Computed mean nearest-neighbour distance, minimum direct gap and density for a set of crystals of space group P6_3/mmc

What follows is a table of mean nearest-neighbour distance, minimum direct gap and density for 8 crystals of space group P6_3/mmc, computed with VASP 6.6.1 at the SCAN level. No calculation is needed for the mean atomic mass, which is obtained from the composition given by the formula.

```
crystal  mean nearest-neighbour distance (Å)  minimum direct gap (eV)  density (g/cm³)  mean atomic mass (u)
InI                                   3.4274                     2.41             3.79                   121
CaHBr                                 2.5411                     4.01             3.53                    40
CaHCl                                 2.4666                     4.19             2.49                    26
CsO                                   2.3108                     2.59             4.93                    74
KO                                    2.1360                     2.80             2.62                    28
NaInO2                                2.1297                     1.30             4.64                    42
NaLiO                                 2.0998                     4.01             2.49                    15
LiO                                   1.7859                     2.72             2.42                    11
```

The mean atomic masses and mean nearest-neighbour distances in the table broadly rise together, so that a crystal with a higher mean atomic mass usually also has a larger mean nearest-neighbour distance. Set against CaHCl, NaInO2 breaks the pattern: with 42 u its mean atomic mass is higher than the 26 u of CaHCl, but with 2.1297 Å its mean nearest-neighbour distance is smaller than the 2.4666 Å of CaHCl.